We calculate the band gaps of 11 crystals of space group P4mm that contain oxygen with PBE in GPAW 26.7.0, and the following table reports the results. The geometries rest on PBEsol, with which we relax each crystal before the calculations reported here. We derive the mean atomic mass from the formula alone, not from the calculations.

| crystal | mean atomic mass (u) | band gap (eV) |
|---|---|---|
| Sr2ZrPbO6 | 56.97 | 1.045 |
| BaYMnCuO5 | 47.19 | 0.000 |
| ScBiO3 | 60.39 | 1.333 |
| Ti2SnPb3O9 | 65.34 | 1.662 |
| KLaTaBiO6 | 66.39 | 1.607 |
| BaTiO3 | 46.64 | 1.853 |
| Sr2TiPbO6 | 52.63 | 0.893 |
| MgTiO3 | 24.03 | 2.932 |
| Ba2HfTiO6 | 59.70 | 2.500 |
| BaYCrCuO5 | 46.86 | 0.000 |
| SrCaTi2O6 | 31.94 | 1.903 |

The band gap does not follow the mean atomic mass in any evident way here. The 6 crystals that contain titanium have a mean band gap of 1.957 eV, the others one of 0.797 eV.